### Computed Fermi velocities for a set of crystals of two elements

For 11 crystals of two elements, the Fermi velocities were calculated with PW91 in Elk 10.4.9. The values are given below. The crystal structures had been relaxed beforehand with r2SCAN. Mean atomic masses are taken from the formulas, not from the calculations.

```
crystal               mean Fermi velocity (×10⁵ m/s)  mean atomic mass (u)
Y2B (R-3m)                                     1.670                    63
Y2C (R-3m)                                     2.160                    63
Y2Si (R-3m)                                    2.409                    69
GdAg (CsCl type)                               3.201                   133
ScAg (CsCl type)                               4.309                    76
LaAg (CsCl type)                               4.483                   123
Al2Pb (antifluorite)                           8.899                    87
Ag2Pb (antifluorite)                          10.091                   141
CuAu (P4/mmm)                                 10.987                   130
SnPb (P4/mmm)                                 11.814                   163
CdAg (CsCl type)                              15.625                   110
```

The highest Fermi velocity in the table is found for CdAg (15.625 ×10⁵ m/s), the lowest for Y2B (1.670 ×10⁵ m/s). Crystals with a higher mean atomic mass mostly have a higher Fermi velocity as well.

GdAg and Al2Pb run against this. GdAg has the higher mean atomic mass (133 u against 87 u), but its Fermi velocity, 3.201 ×10⁵ m/s, is lower than the 8.899 ×10⁵ m/s of Al2Pb. Mean Fermi velocity: 2.080 ×10⁵ m/s for the 3 crystals that contain yttrium, 8.676 ×10⁵ m/s for all others.